## A data brief on crystals that contain selenium: volume per atom and density

We calculated the volume per atom and density of 11 crystals that contain selenium with BLYP+D4, using VASP 6.6.1. The results are summarized in the table. The mean atomic mass is not a result of the calculations. It follows directly from the formula.

```
crystal,structure,volume per atom (Å³),mean atomic mass (u),density (g/cm³)
CaSe,zinc blende,34.68,60,2.9
Li2Se,antifluorite,17.44,31,2.9
ZnSe,zinc blende,23.10,72,5.2
InSe,P-6m2,29.79,97,5.4
CdSe,wurtzite,29.29,96,5.4
SnSe,rock salt,29.69,99,5.5
MoSe2,P6_3/mmc,20.42,85,6.9
Bi2Se3,R-3m,28.79,131,7.6
HgSe,zinc blende,30.53,140,7.6
TaSe2,CdI2 type,22.25,113,8.4
PtSe2,CdI2 type,20.42,118,9.6
```

In most cases, a crystal whose density is higher also has a higher mean atomic mass. Compare MoSe2 with InSe: the density is 6.9 g/cm³ for MoSe2 and 5.4 g/cm³ for InSe, so MoSe2 has the higher density. Its mean atomic mass, however, is lower, 85 u against 97 u. InSe has heavier atoms than MoSe2, yet it is less dense. This is explained by its volume per atom of 29.79 Å³, compared with 20.42 Å³, as density is mass over volume per atom.